Crystals that contain germanium: elastic constant C11, Poisson's ratio and transverse speed of sound

Calculations with r2SCAN in GPAW give the elastic constant C11, Poisson's ratio and transverse speed of sound of the 12 crystals that contain germanium listed in the table below. Unlike the other columns, the mean atomic mass is not calculated but follows from the formula alone.

| crystal | mean atomic mass (u) | C11 (GPa) | Poisson's ratio | transverse speed of sound (km/s) |
|---|---|---|---|---|
| GeSn (P3m1) | 95.7 | 93 | 0.256 | 2.365 |
| GeSn (rock salt) | 95.7 | 146 | 0.331 | 1.928 |
| CoGe (P2_13) | 65.8 | 277 | 0.291 | 3.091 |
| GeSnS2 (P4/mmm) | 63.9 | 107 | 0.261 | 2.735 |
| GeSnTe2 (P4/mmm) | 111.6 | 88 | 0.211 | 2.320 |
| GeSnSe2 (P4/mmm) | 87.3 | 106 | 0.229 | 2.544 |
| GeS2 (P3_121) | 45.6 | 46 | 0.274 | 2.267 |
| GeSn (zinc blende) | 95.7 | 90 | 0.229 | 2.572 |
| SiGe7 (P-43m) | 67.1 | 132 | 0.199 | 3.386 |
| LaAlGe (I4_1md) | 79.5 | 109 | 0.228 | 3.000 |
| GeC (wurtzite) | 42.3 | 440 | 0.173 | 5.276 |
| NbGe2 (P6_222) | 79.4 | 293 | 0.200 | 3.801 |

A higher elastic constant C11 mostly goes together with a higher transverse speed of sound in this table, although some crystals depart from this. Compare GeSn (rock salt) with GeSn (zinc blende). The elastic constant C11 is 146 GPa for GeSn (rock salt) and 90 GPa for GeSn (zinc blende), so that of GeSn (rock salt) is higher. Even so, the transverse speed of sound of GeSn (rock salt), 1.928 km/s, is lower than that of GeSn (zinc blende), 2.572 km/s. Consider the series GeSnS2 107 GPa, GeSnSe2 106 GPa, GeSnTe2 88 GPa. One element is replaced by the next one down its group, and each time the elastic constant C11 decreases. Of all the crystals in the table, GeC has the highest elastic constant C11, 440 GPa, and GeS2 the lowest, 46 GPa.